The table lists 9 crystals that contain phosphorus together with their formation energy, density, elastic constant C12 and band gap. All values were calculated with WC in SIESTA 5.4.2.

```
crystal             formation energy (eV/atom)  density (g/cm³)  C12 (GPa)  band gap (eV)
Al2AsP (R3m)                             -0.53             3.01      49.34            1.3
CaGaCuP2 (I-4m2)                         -0.53             4.40      33.32            0.0
SrCaPBr (P4/mmm)                         -1.60             3.57      32.70            0.0
Ga3CuP2Te2 (P-4m2)                       -0.24             5.14      30.09            0.3
In3SbP2 (I-4m2)                          -0.11             5.09      29.94            0.0
CaCdPF (P4/nmm)                          -1.91             4.72      29.87            1.3
SrGaCuP2 (I-4m2)                         -0.60             4.98      27.55            0.0
AlInSbP (P-4m2)                          -0.18             4.46      27.19            0.2
LiBeP (P4/nmm)                           -0.59             2.01       7.99            1.2
```

Does the band gap follow the elastic constant C12? For these crystals, no clear pattern emerges. The highest elastic constant C12 in the table belongs to Al2AsP, at 49.34 GPa. The lowest belongs to LiBeP, at 7.99 GPa. The elastic constant C12 hardly separates In3SbP2 from CaCdPF: 29.94 GPa against 29.87 GPa. The band gap separates them clearly: 0.0 eV against 1.3 eV.